Table of volume per atom and density for crystals of space group Cmc2_1

We ran PBEsol calculations in VASP 6.6.1 for 12 crystals of space group Cmc2_1. The table shows the resulting volume per atom and density. The mean atomic mass is taken from the formula. It is not a result of the calculations.

| crystal | volume per atom (Å³) | density (g/cm³) | mean atomic mass (u) |
|---|---|---|---|
| Al2O3 | 13.26 | 2.6 | 20.39 |
| HBr | 21.22 | 3.2 | 40.46 |
| ScAl3N4 | 11.28 | 3.3 | 22.74 |
| ScAl2N3 | 11.48 | 3.4 | 23.49 |
| AlN | 9.23 | 3.7 | 20.49 |
| YAl3N4 | 11.98 | 3.9 | 28.23 |
| GaAl3N4 | 10.68 | 4.0 | 25.84 |
| InCl | 27.33 | 4.6 | 75.13 |
| Y2AlN3 | 14.57 | 4.7 | 41.14 |
| Ga2InAs3 | 24.38 | 5.4 | 79.84 |
| AlIn2N3 | 13.55 | 6.1 | 49.77 |
| Ga2InN3 | 12.58 | 6.5 | 49.38 |

AlN has the smallest volume per atom of all entries. InCl has the largest volume per atom. Compare the volume per atom and mean atomic mass columns. Mostly, where the volume per atom is larger, the mean atomic mass is higher too. The trend is not strict. For Al2O3 the volume per atom is 13.26 Å³, for GaAl3N4 it is 10.68 Å³. So Al2O3 has the larger volume per atom. But the mean atomic mass of Al2O3 (20.39 u) is lower than that of GaAl3N4 (25.84 u). Likewise, HBr does not follow the trend when set against AlIn2N3. Its volume per atom is larger (21.22 Å³ versus 13.55 Å³). But its mean atomic mass is lower (40.46 u versus 49.77 u). Group the crystals by whether they contain nitrogen. The 8 that do have a mean volume per atom of 11.92 Å³. Those that do not have a mean of 21.55 Å³.